For this part of the report, 9 crystals of space group P2/m were calculated with PBE+D3(BJ) in Quantum ESPRESSO, and their band gap, lattice parameter b and volume per atom are given in the table.

```
crystal,band gap (eV),b (Å),volume per atom (Å³)
MgCdCl4,3.821,3.7339,23.81
ZnCdCl4,3.670,3.7007,23.29
LiGaH4O4,3.342,3.1379,7.62
NaGaH4O4,3.091,3.2184,8.91
SnPbI4,1.878,4.5093,40.89
LiInI2Br2,1.432,4.0863,30.81
GeSn3S8,0.877,3.6068,21.73
GeSnS4,0.818,3.5412,20.95
GaCuH4O4,0.000,3.1594,8.45
```

MgCdCl4 came out with the largest band gap, 3.821 eV, and GaCuH4O4 with the smallest band gap, 0.000 eV. The band gap and the volume per atom did not appear to be related in any clear way.